Listed below are 9 crystals that contain aluminium together with their bulk modulus and volume per atom, as calculated with PBE using CP2K 2026.2.

```
crystal               bulk modulus (GPa)  volume per atom (Å³)
AlNi2W (Heusler)                  212.91                 12.89
GaAlN2 (P3m1)                     181.54                 11.26
AlGa2InSb4 (Cm)                    43.18                 31.86
AlNi3 (Cu3Au type)                180.86                 11.39
AlGaIn2Sb4 (Cm)                    38.74                 33.44
Al2GaAs3 (Imm2)                    64.32                 23.73
Al4P2S3 (P-6m2)                    78.02                 19.08
AlInO3 (R3c)                      165.24                 10.59
Al2GaInSb2As2 (Fmm2)               51.42                 28.35
```

In general, a larger volume per atom goes with a lower bulk modulus, although the trend is not strict. One counterexample is AlNi2W, whose volume per atom of 12.89 Å³ is larger than that of AlInO3 (10.59 Å³). Its bulk modulus of 212.91 GPa is nevertheless higher than the 165.24 GPa found for AlInO3. Splitting the table by whether the crystals contain antimony gives a mean bulk modulus of 44.45 GPa for those 3 and 147.15 GPa for the rest.